### Table of median optical transition energy, formation energy and minimum direct gap for crystals of three elements

Calculated median optical transition energy, formation energy and minimum direct gap (method rev-vdW-DF2, code VASP 6.6.1) are tabulated for 14 crystals of three elements.

| crystal | median optical transition energy (eV) | formation energy (eV/atom) | minimum direct gap (eV) |
|---|---|---|---|
| Ge3SnO6 (R3) | 6.78 | -1.56 | 3.179 |
| NbAlF8 (Amm2) | 10.44 | -3.27 | 4.223 |
| In2Ge2O5 (P-3m1) | 4.02 | -1.22 | 0.430 |
| B2PN (Amm2) | 3.36 | -0.29 | 0.943 |
| Zr2PtS6 (P-31m) | 2.95 | -1.21 | 1.250 |
| SiPb5O8 (P-1) | 4.82 | -1.50 | 2.092 |
| Bi2TeSe2 (R-3m) | 1.94 | -0.30 | 0.516 |
| Sc2Ge2O5 (P-3m1) | 4.86 | -2.34 | 1.043 |
| PdGeO3 (C2/m) | 5.15 | -1.17 | 0.853 |
| GePb5O8 (P-1) | 4.85 | -1.31 | 2.188 |
| PdGeS3 (C2/m) | 3.83 | -0.44 | 1.304 |
| SnPb5O8 (P-1) | 4.93 | -1.30 | 2.417 |
| NbInF8 (Amm2) | 9.31 | -2.88 | 3.914 |
| ScNbF8 (Amm2) | 9.07 | -3.47 | 4.105 |

NbAlF8 marks the upper end of the median optical transition energy range with 10.44 eV, and Bi2TeSe2 the lower end with 1.94 eV. Crystals with a higher median optical transition energy tend to have a lower formation energy. Compare PdGeO3 and SiPb5O8: median optical transition energy 5.15 eV and 4.82 eV, formation energy -1.17 eV/atom and -1.50 eV/atom. Despite the higher median optical transition energy, PdGeO3 has the higher formation energy. Of the entries, 3 contain fluorine. Their mean median optical transition energy is 9.61 eV, compared with 4.32 eV for the remainder.